For 14 crystals that contain nickel we calculated the net spin moments per atom with PBE, using SIESTA, and the results are collected in the table below. All structures were relaxed with PBEsol before these calculations. The mean atomic mass needs no calculation, as it follows from the formula alone.

| crystal | mean atomic mass (u) | net moment per atom (μB) |
|---|---|---|
| Fe3Ni2 (I4/mmm) | 56.98 | 1.88 |
| FeNi9Pt2 (P4/mmm) | 81.19 | 0.77 |
| MnCoNi5Ir (Pmmm) | 74.94 | 1.06 |
| Mn2Cd3Ni (P4/mmm) | 84.30 | 1.15 |
| VNiAsO6 (Cc) | 31.17 | 0.22 |
| Ni3Pd (P-3m1) | 70.62 | 0.57 |
| Sr2NiWO6 (Fm-3m) | 51.38 | 0.20 |
| FeNiB2 (Imma) | 34.04 | 0.20 |
| Sr3NiIrO6 (R-3c) | 55.43 | 0.11 |
| Fe7Ni3Rh4 (Pm) | 69.90 | 1.55 |
| Fe2CoNiB4 (Pmm2) | 34.07 | 0.18 |
| FeNi2MoP2 (Amm2) | 55.19 | 0.32 |
| Co3Ni3N2 (P321) | 47.61 | 0.27 |
| CoNi2PdPt (Pm) | 95.56 | 0.74 |

As a rule, though not in every case, the crystals with a larger net spin moment per atom are also those with a higher mean atomic mass. A counterexample is Fe3Ni2, whose net spin moment per atom (1.88 μB) is larger than that of CoNi2PdPt (0.74 μB) but whose mean atomic mass (56.98 u) is lower than the value for CoNi2PdPt (95.56 u). The comparison of VNiAsO6 and Sr3NiIrO6 does not fit the tendency either, since VNiAsO6 has the larger net spin moment per atom, 0.22 μB against 0.11 μB, while its mean atomic mass is lower, 31.17 u against 55.43 u for Sr3NiIrO6. The largest net spin moment per atom in the table belongs to Fe3Ni2, at 1.88 μB, while Sr3NiIrO6 has the smallest, at 0.11 μB. Calculations of this kind do not show whether all of these crystals can be made, and some of them exist only on paper.